The table below lists the ionisation energy, electron affinity and minimum direct gap of 7 films with (11-20) faces that contain phosphorus, calculated with optB88-vdW in SIESTA. All calculations start from structures previously relaxed with PBEsol.

| crystal | crystal structure | film | ionisation energy (eV) | electron affinity (eV) | minimum direct gap (eV) |
|---|---|---|---|---|---|
| MgZnCdP2(11-20) | – | 8 Å, Cd at the surface | 4.450 | 4.0 | 0.41 |
| MgZn2P2(11-20) | – | 8 Å, Zn at the surface | 4.698 | 3.7 | 1.01 |
| GaInSbP(11-20) | R3m | 8.4 Å | 4.823 | 3.9 | 1.01 |
| GaBP2(11-20) | P3m1 | 3.5 Å | 5.543 | 4.3 | 1.32 |
| MgZnPI(11-20) | P3m1 | 8.5 Å | 5.631 | 3.9 | 1.82 |
| GaP(11-20) | wurtzite | 3.8 Å | 5.819 | 3.9 | 1.99 |
| GaIn2P3(11-20) | P3m1 | 4.1 Å | 5.440 | 3.6 | 2.07 |

Where the minimum direct gap is larger, the ionisation energy is usually higher too. The trend has exceptions. GaIn2P3(11-20) has a larger minimum direct gap than MgZnPI(11-20) (2.07 eV against 1.82 eV), yet its ionisation energy, 5.440 eV, is lower than that of MgZnPI(11-20), 5.631 eV. The largest minimum direct gap in the table, 2.07 eV, is found for GaIn2P3(11-20). At the other end, MgZnCdP2(11-20) has the smallest minimum direct gap, 0.41 eV.